# Crystals that contain tantalum: computed densities of states near the Fermi level

For 10 crystals that contain tantalum, the densities of states near the Fermi level given here come from PBE calculations run in CP2K. All crystal structures are those relaxed with PBEsol before the present runs. Values of mean atomic mass come from the chemical formula rather than from the calculations.

```
crystal,structure,mean atomic mass (u),DOS within 0.2 eV of the Fermi level (states/eV per atom)
TiTaAl2,Pmmm,71,0.61
TaNb2N3,P-6m2,68,0.10
Zr2HfTaSi4,Pmmm,82,0.48
Ta2Mo,I4/mmm,153,0.90
Ta2Si3C5,R3m,51,0.46
TaMoC2,R-3m,75,0.43
HfTaNiSi2,I-4m2,95,0.86
Ta2Co3NiRu2,C2/m,100,1.00
Ta2Nb3C5,P-6m2,70,0.78
TaAlAgRu,I-4m2,104,0.91
```

Where the density of states near the Fermi level is higher, the mean atomic mass is mostly higher too. The tendency does not hold for Ta2Co3NiRu2 and Ta2Mo. With a higher density of states near the Fermi level (1.00 states/eV per atom against 0.90 states/eV per atom), Ta2Co3NiRu2 still has a lower mean atomic mass (100 u against 153 u). Ta2Co3NiRu2 has the highest density of states near the Fermi level in the table (1.00 states/eV per atom), and TaNb2N3 has the lowest density of states near the Fermi level (0.10 states/eV per atom). Ta2Mo and TaAlAgRu have nearly the same density of states near the Fermi level (0.90 states/eV per atom and 0.91 states/eV per atom) but clearly different mean atomic masses (153 u and 104 u).